Listed here are 12 tin-doped crystals together with their density of states near the Fermi level and substitution energy, each value having been calculated at the r2SCAN+rVV10 level in the unnamed code.

```
crystal     crystal structure                      defect  DOS within 0.4 eV of the Fermi level (states/eV per atom)  substitution energy (eV)
Al6Ni2CuPt               P3m1  Sn-doped, cell of 30 atoms                                                      0.198                       1.1
CoSi2                fluorite  Sn-doped, cell of 24 atoms                                                      0.199                       4.1
MgB2                   P6/mmm  Sn-doped, cell of 72 atoms                                                      0.208                       2.4
NiSi                     Pnma  Sn-doped, cell of 32 atoms                                                      0.263                       1.3
VO2                  P4_2/mnm  Sn-doped, cell of 24 atoms                                                      0.374                       2.7
Mg2AlIn                  P2/m  Sn-doped, cell of 32 atoms                                                      0.387                      −0.4
FeGe2                  I4/mcm  Sn-doped, cell of 24 atoms                                                      0.403                       0.3
MoN                    P6_3mc  Sn-doped, cell of 32 atoms                                                      0.416                       4.9
Ti2GaN               P6_3/mmc  Sn-doped, cell of 32 atoms                                                      0.421                       0.4
Sc2BiP               P6_3/mmc  Sn-doped, cell of 32 atoms                                                      0.482                       0.5
FeSi                CsCl type  Sn-doped, cell of 32 atoms                                                      0.512                       3.3
Al3CoNi2                P-3m1  Sn-doped, cell of 36 atoms                                                      0.563                       1.7
```

The density of states near the Fermi level is highest for Sn-doped Al3CoNi2, with 0.563 states/eV per atom, and lowest for Sn-doped Al6Ni2CuPt, with 0.198 states/eV per atom. Knowing the density of states near the Fermi level of a crystal in the table gives little indication of its substitution energy. With densities of states near the Fermi level of 0.198 states/eV per atom and 0.199 states/eV per atom, Sn-doped Al6Ni2CuPt and Sn-doped CoSi2 are almost alike in this respect, whereas their substitution energies, 1.1 eV and 4.1 eV, are clearly apart. The defects are neutral, and their energies refer to atoms exchanged with the pure elements.